For 13 crystals of space group I4_1/amd, the effective hole mass, maximum zone-centre phonon frequency without LO shift and mean nearest-neighbour distance listed here were calculated with r2SCAN, using the unnamed plane-wave code.

| crystal | hole mass (mₑ) | max. phonon at Γ, no LO shift (cm⁻¹) | mean nearest-neighbour distance (Å) |
|---|---|---|---|
| SrAg2S2 | 0.5 | 338.77 | 2.5055 |
| LuVO4 | 6.7 | 922.44 | 1.7954 |
| WPbO4 | 0.7 | 954.39 | 1.9081 |
| ZnAu2O4 | 1.8 | 708.41 | 1.9648 |
| MgWO4 | 3.3 | 998.05 | 1.8190 |
| CaAg2O2 | 0.5 | 558.72 | 2.1278 |
| HfCdN2 | 0.6 | 529.42 | 2.2160 |
| HfSiO4 | 2.4 | 1026.23 | 1.7052 |
| BSbO4 | 1.8 | 975.07 | 1.5740 |
| PaYO4 | 1.1 | 663.89 | 2.3019 |
| CaHfN2 | 0.6 | 562.83 | 2.2201 |
| SrAg2O2 | 0.6 | 537.79 | 2.1571 |
| HfSiS4 | 1.0 | 586.19 | 2.2040 |

In general, a larger mean nearest-neighbour distance goes with a lower maximum zone-centre phonon frequency without LO shift, though not in every case. One exception is PaYO4: its mean nearest-neighbour distance is larger than that of SrAg2O2 (2.3019 Å against 2.1571 Å), yet its maximum zone-centre phonon frequency without LO shift, 663.89 cm⁻¹, is higher than that of SrAg2O2, 537.79 cm⁻¹.